Band gap and ionisation energy of films with (11-20) faces

The table lists the band gap and ionisation energy of 15 films with (11-20) faces, calculated with PBE+D3(BJ) in GPAW. The crystal structures were relaxed beforehand with PBE, a different method from the one used for these values.

```
crystal,crystal structure,film,band gap (eV),ionisation energy (eV)
SiPb(11-20),wurtzite,4.4 Å,0.50,4.678
Sr2AgAuBi2(11-20),P-6m2,4.9 Å,0.64,3.831
In2SbAs(11-20),R3m,9.1 Å,0.67,4.735
InCuO2(11-20),P3m1,3.5 Å,0.85,4.878
Al3Sb2As(11-20),P3m1,8.6 Å,0.87,4.990
Ga2InSb2P(11-20),P3m1,8.7 Å,0.91,4.649
Cd3TeSeS(11-20),P3m1,8.8 Å,1.40,5.614
Ge3Sn(11-20),R3m,"4.2 Å, H-capped",1.65,4.843
Al5B5P2N8(11-20),–,"7 Å, P at the surface",1.71,5.320
Li4IN(11-20),R-3m,3.9 Å,1.98,3.195
MgCd2Te3(11-20),P3m1,4.6 Å,2.41,5.548
CdTe(11-20),wurtzite,4.7 Å,2.42,5.507
Mg2SeS(11-20),P3m1,8.3 Å,2.94,6.392
BeSe(11-20),–,"11 Å, Se at the surface",3.13,6.031
CaClF(11-20),P6_3/mmc,5.9 Å,4.76,6.659
```

In most cases, a crystal with a higher ionisation energy also has a larger band gap. InCuO2(11-20) goes against this tendency. Its ionisation energy is higher than that of Li4IN(11-20) (4.878 eV against 3.195 eV), yet its band gap, 0.85 eV, is smaller than the 1.98 eV of Li4IN(11-20). Averaged over the 3 crystals that contain selenium, the ionisation energy is 6.012 eV, compared with 4.903 eV for the rest.